For 7 crystals of three elements, phonon-limited hole mobility at 300 K, phonon-limited electron mobility at 300 K and basal-plane thermal expansion coefficient at 300 K were calculated with PBEsol, using Quantum ESPRESSO 7.5. The results are collected below. The mobility also draws on other calculations: HSE06 bands from VASP, and GGA electron–phonon couplings from Quantum ESPRESSO. The mean atomic mass is not a calculated result. It follows from the chemical formula.

<table>
<tr><th>crystal</th><th>hole mobility at 300 K (cm²/(V s))</th><th>mean atomic mass (u)</th><th>electron mobility at 300 K (cm²/(V s))</th><th>basal-plane thermal expansion coefficient at 300 K (×10⁻⁶/K)</th></tr>
<tr><td>NaYSe2 (R-3m)</td><td>32.56</td><td>67.46</td><td>37.9</td><td>13.69</td></tr>
<tr><td>ZnBeS2 (P3m1)</td><td>52.52</td><td>34.63</td><td>78.5</td><td>7.30</td></tr>
<tr><td>Sc2GaN3 (I4/mmm)</td><td>165.56</td><td>33.61</td><td>235.0</td><td>15.13</td></tr>
<tr><td>MgZnSe2 (P3m1)</td><td>34.18</td><td>61.91</td><td>458.4</td><td>7.66</td></tr>
<tr><td>B2SbAs (R3m)</td><td>3130.14</td><td>54.58</td><td>681.6</td><td>4.95</td></tr>
<tr><td>GaInN2 (R3m)</td><td>85.50</td><td>53.14</td><td>2590.7</td><td>4.95</td></tr>
<tr><td>GaAlAs2 (R3m)</td><td>240.43</td><td>61.64</td><td>3819.8</td><td>5.23</td></tr>
</table>

Most crystals with a larger basal-plane thermal expansion coefficient at 300 K have a lower phonon-limited electron mobility at 300 K, with some exceptions. The trend does not always hold. GaAlAs2 has a larger basal-plane thermal expansion coefficient at 300 K than B2SbAs (5.23 ×10⁻⁶/K against 4.95 ×10⁻⁶/K), yet its phonon-limited electron mobility at 300 K is higher: 3819.8 cm²/(V s) compared with 681.6 cm²/(V s).